Here are 9 crystals of space group Fm-3m that contain oxygen with their density of states near the Fermi level and maximum atomic spin moment, calculated with PBEsol using the unnamed plane-wave code.

| crystal | DOS within 0.2 eV of the Fermi level (states/eV per atom) | max. spin moment of an atom (μB) |
|---|---|---|
| Ba2NaOsO6 | 0.479 | 0.00 |
| Ba2NaRuO6 | 0.491 | 0.13 |
| Sr2VReO6 | 0.421 | 0.32 |
| AlFeBi2O6 | 0.394 | 0.82 |
| Sc2AlFeO6 | 0.325 | 0.87 |
| La2TiMnO6 | 0.294 | 1.16 |
| Sr2FeRuO6 | 0.457 | 2.84 |
| Nd2AlFeO6 | 1.798 | 3.07 |
| PaBa2SmO6 | 0.928 | 4.90 |

The largest maximum atomic spin moment belongs to PaBa2SmO6 (4.90 μB), while Ba2NaOsO6 has the smallest (0.00 μB). As far as this table goes, knowing the density of states near the Fermi level tells you little about the maximum atomic spin moment.